The values in this table are net spin moments per atom for 17 crystals of four elements, calculated in FLEUR at the LDA level. All structures used here come from an earlier relaxation with PBE. The mean atomic mass in the table is not a calculated result. It follows directly from the formula.

| crystal | structure | net moment per atom (μB) | mean atomic mass (u) |
|---|---|---|---|
| Gd2YSbC | P4/mmm | 2.80 | 107.44 |
| MnFe2CoNi8 | P4/mmm | 1.22 | 57.93 |
| MnFe2Ni8Pt | P4mm | 1.17 | 69.27 |
| AlInCo4Ru2 | R-3m | 0.96 | 72.46 |
| Fe2Cu2SbAs | P4mm | 0.70 | 72.58 |
| La2AlFeO6 | I4/m | 0.47 | 45.66 |
| TaV2MoO8 | Cmmm | 0.34 | 42.23 |
| HfNbCrN3 | I4mm | 0.33 | 60.90 |
| CoNi2Cu4Ir | Pm | 0.32 | 77.84 |
| CoNiCuSn | P2_1/m | 0.26 | 74.97 |
| NbV2MoO8 | Cmmm | 0.26 | 34.89 |
| Zr2HfCrN4 | R3m | 0.24 | 58.62 |
| Co2Cu3AgSn2 | Amm2 | 0.09 | 81.72 |
| Al4CoRhIr2 | P4/mmm | 0.03 | 81.78 |
| FeCo2NiB4 | Pm | 0.01 | 34.46 |
| La2AlCoO6 | P4/mmm | 0.00 | 45.97 |
| Nb2VCN2 | P-3m1 | 0.00 | 46.13 |

In this table there is no clear relation between the net spin moment per atom and the mean atomic mass.